Computed change in volume per atom and distance to the site's neighbours, point defects in crystals that contain lead

The table lists the change in volume per atom and distance to the site's neighbours of 11 point defects in crystals that contain lead, calculated with PBEsol in Quantum ESPRESSO.

\begin{tabular}{lrrrr}
\hline
crystal & crystal structure & defect & change in volume (\%) & mean distance to neighbours (Å) \\
\hline
AlPbS2F & P4/mmm & 16.7\% O & 0.3 & 1.77 \\
Ag5Pb2O6 & P-31m & 25\% As & -3.0 & 1.89 \\
BaGe2PbO6 & P4/mmm & 25\% Al & -0.7 & 1.96 \\
TiSnPb2O6 & P4mm & Sc-doped, cell of 40 atoms & 0.4 & 2.11 \\
Ba2ZrPbO6 & I4/m & 8.33\% N & 1.1 & 2.17 \\
TiNbPb2O6 & Pmm2 & 16.7\% N & 5.6 & 2.22 \\
SiGePbC & P3m1 & 12.5\% As, −2.4\% biaxial strain in the (0001) plane & 0.8 & 2.44 \\
PbF2 & Immm & 6.25\% O, +1.6\% biaxial strain in the (110) plane & -1.0 & 2.47 \\
PbS2 & Ibam & Sb-doped, +1\% biaxial strain in the (100) plane, cell of 24 atoms & -0.2 & 2.96 \\
Ga4SiPb & R3m & 25\% Sn & 6.4 & 3.14 \\
NaPb3 & Cu3Au type & 16.7\% In & -2.1 & 3.40 \\
\hline
\end{tabular}

Distance to the site's neighbours and change in volume per atom do not appear to be linked in any clear way here. The mean distance to the site's neighbours is 2.07 Å among the 5 crystals that contain oxygen and 2.70 Å among the others. The largest distance to the site's neighbours belongs to NaPb3 with 16.7% In with 3.40 Å, the smallest distance to the site's neighbours to AlPbS2F with 16.7% O with 1.77 Å.